Point defects in crystals that contain rhodium and their distance to the site's neighbours and change in volume per atom

For this table we took 11 point defects in crystals that contain rhodium and ran MACE-MPA-0 calculations in MACE to get their distance to the site's neighbours and change in volume per atom.

```
crystal     crystal structure                      defect  mean distance to neighbours (Å)  change in volume (%)
Rh2Sn                    Pnma  Al-doped, cell of 24 atoms                             2.68                −1.639
Al2Rh            antifluorite  Si-doped, cell of 24 atoms                             2.43                −0.666
Al6Ni5Rh               P4/mmm                    16.7% Si                             2.42                −1.386
LaIn5Rh                P4/mmm  Hg-doped, cell of 28 atoms                             3.34                −0.171
Rh3W                 P6_3/mmc  Ni-doped, cell of 24 atoms                             2.70                −0.721
Al6CoRhRu4               P4mm                    16.7% Ga                             2.76                 0.556
TaCo2Rh                P4/mmm                      25% Ni                             2.61                −1.585
RhO2                   rutile                     6.25% F                             2.11                 0.995
Al2CoRh                P4/mmm  Mn-doped, cell of 32 atoms                             2.53                −0.372
Ti2Rh                  I4/mcm                      25% Ag                             2.75                 2.053
AlRh                CsCl type  Ga-doped, cell of 32 atoms                             2.68                 0.889
```

Looking down the distance to the site's neighbours column, Hg-doped LaIn5Rh came out on top with 3.34 Å, while RhO2 with 6.25% F was at the other end with 2.11 Å. We looked for a link between change in volume per atom and distance to the site's neighbours and, for these crystals, did not find a clear one.